**Formation energy, shear modulus and lattice parameter a for a set of crystals of space group Cmmm that contain oxygen**

The values in the table come from SevenNet-l3i5 calculations in SevenNet and give the formation energy, shear modulus and lattice parameter a of 11 crystals of space group Cmmm that contain oxygen.

```
crystal     formation energy (eV/atom)  shear modulus (GPa)   a (Å)
Ba3Nb2SnO9                     -2.5556                   75  5.9179
PtRuO4                         -0.7874                   84  6.5336
IrSnO4                         -1.1534                   81  6.6631
ScTaO4                         -3.1488                   88  6.7206
NbAsO4                         -1.7701                   73  6.7734
RuPbO4                         -0.8561                   56  6.8849
TaNb3O8                        -2.4632                   68  6.9643
YTaO4                          -3.1278                   72  6.9953
TaNbO4                         -2.5061                   69  7.0391
TaSbO4                         -2.0477                   56  7.0944
LaTaO4                         -3.0335                   53  7.2983
```

The shear modulus ranges from 53 GPa for LaTaO4 to 88 GPa for ScTaO4. In most cases, a crystal with a larger lattice parameter a has a lower shear modulus. ScTaO4 and Ba3Nb2SnO9 go against this tendency: ScTaO4 has the larger lattice parameter a (6.7206 Å against 5.9179 Å), yet its shear modulus is higher (88 GPa against 75 GPa). Likewise, TaNbO4 has a larger lattice parameter a than RuPbO4 (7.0391 Å versus 6.8849 Å) and still has a shear modulus that is higher, with 69 GPa against 56 GPa.